Below are band gaps of 11 crystals of three elements, calculated with HISS+SOC using the unnamed code. The calculations start from structures already relaxed with r2SCAN+D3(BJ). Unlike the other columns, the mean atomic mass needs no calculation beyond the formula.

| crystal | structure | band gap (eV) | mean atomic mass (u) |
|---|---|---|---|
| C4S3F4 | P-1 | 4.152 | 20.0 |
| C4S3Cl4 | P-1 | 3.565 | 26.0 |
| Si3GeS8 | I-42m | 2.886 | 34.4 |
| SiGeS4 | I4_1/a | 2.743 | 38.2 |
| SiGe3S8 | I-42m | 2.763 | 41.9 |
| C4S3Br4 | P-1 | 2.928 | 42.2 |
| HfTiS4 | P-3m1 | 1.245 | 59.1 |
| WMo3S8 | Imm2 | 1.444 | 60.7 |
| ZrHfS4 | P-3m1 | 2.001 | 66.3 |
| HfSnS4 | P-3m1 | 2.269 | 70.9 |
| WMo3Se8 | Imm2 | 1.424 | 92.0 |

Of all entries, C4S3F4 has the largest band gap (4.152 eV) and HfTiS4 the smallest (1.245 eV). On the whole, mean atomic mass runs against band gap: where the band gap is larger, the mean atomic mass tends to be lower. The trend does not hold for HfSnS4 and HfTiS4. Although the band gap of HfSnS4 is larger (2.269 eV versus 1.245 eV), its mean atomic mass is higher (70.9 u versus 59.1 u). Similar band gaps (1.444 eV for WMo3S8, 1.424 eV for WMo3Se8) do not bring similar mean atomic masses here: 60.7 u against 92.0 u.